Calculated Young's modulus and basal-plane product of resistivity and mean free path of crystals that contain tantalum

Using PBEsol in VASP 6.6.1, we calculate the Young's modulus and basal-plane product of resistivity and mean free path for each of 8 crystals that contain tantalum. The table shows the values.

```
crystal            Young's modulus (GPa)  basal-plane product of resistivity and mean free path (×10⁻¹⁶ Ω m²)
Ta2Si (I4/mcm)                       298                                                               19.457
TaSiC2 (P3m1)                        259                                                               14.594
Ta2WN3 (P-6)                         371                                                               11.597
TiTaB2 (P4/mmm)                      340                                                                9.076
TaAlCoIr (P4mm)                      298                                                                9.031
TaNb2Ru3 (P4/mmm)                    186                                                                7.280
TaNb2 (I4/mmm)                       134                                                                4.238
Ti2Ta3 (I4/mmm)                       83                                                                4.215
```

The basal-plane product of resistivity and mean free path tends to rise with the Young's modulus: where the Young's modulus is higher, the basal-plane product of resistivity and mean free path is mostly larger too. Ta2WN3 and Ta2Si go against this tendency: Ta2WN3 has the higher Young's modulus (371 GPa against 298 GPa), yet its basal-plane product of resistivity and mean free path is smaller, 11.597 ×10⁻¹⁶ Ω m² against 19.457 ×10⁻¹⁶ Ω m².